## Effective hole mass and band gap of crystals that contain barium

The effective hole mass and band gap in this table were calculated for 9 crystals that contain barium with r2SCAN. The calculations were run in VASP 6.6.1. Unlike the other columns, the mean atomic mass comes from the formula alone and not from the calculations.

```
crystal,structure,hole mass (mₑ),band gap (eV),mean atomic mass (u)
BaSrCdP2,Cmc2_1,0.379,1.3,79.86
Ba4SnPb3S8,P1,0.737,1.7,96.63
Ba3AsPS8,P3m1,0.819,1.7,59.57
BaSrTiSnO6,Pmmm,1.197,3.2,48.75
Ba3SrMo4O16,P1,3.293,4.4,47.47
Cs2BaV4O12,P4/mmm,2.932,3.1,42.05
Ba2CdGe2O7,P-42_1m,2.882,3.5,53.69
Ba3Sr2CaO6,P-62m,0.965,3.2,60.28
BaCaPI,Pmm2,1.210,0.9,83.82
```

The effective hole mass and the mean atomic mass tend to move in opposite directions: a larger effective hole mass usually comes with a lower mean atomic mass. BaCaPI goes against this trend. Its effective hole mass is larger than that of Ba3AsPS8, 1.210 mₑ against 0.819 mₑ. Yet its mean atomic mass is higher, 83.82 u against 59.57 u.

Whether each of these crystals can actually be made is not decided by such calculations, and some exist only on paper.